## Crystals of space group Pmn2_1, computed minimum direct gaps

For 12 crystals of space group Pmn2_1, minimum direct gaps were calculated with HSE06, using VASP 6.6.1. The results are tabulated below. Structures were relaxed beforehand with r2SCAN. The mass column is derived from the formula alone.

```
crystal    minimum direct gap (eV)  mean atomic mass (u)
GaBPN                         2.50                  31.4
CuAgSb2S4                     1.74                  67.9
YTi2CuO6                      2.08                  34.4
Cu2ZnSnS4                     1.28                  54.9
YTi2AgO6                      2.98                  38.9
YTi2AuO6                      2.66                  47.8
AlInP2                        2.29                  50.9
Al2AsP                        2.09                  40.0
GaInAs2                       0.67                  83.6
GaAlSb2                       1.08                  85.1
ZnHgSe2                       0.86                 106.0
In2TeS                        1.95                  97.3
```

The table shows minimum direct gap falling as mean atomic mass rises. Crystals with a higher mean atomic mass mostly have a smaller minimum direct gap. The tendency does not hold for YTi2AuO6 and YTi2CuO6. Despite a higher mean atomic mass (47.8 u against 34.4 u), YTi2AuO6 has a larger minimum direct gap, 2.66 eV against 2.08 eV.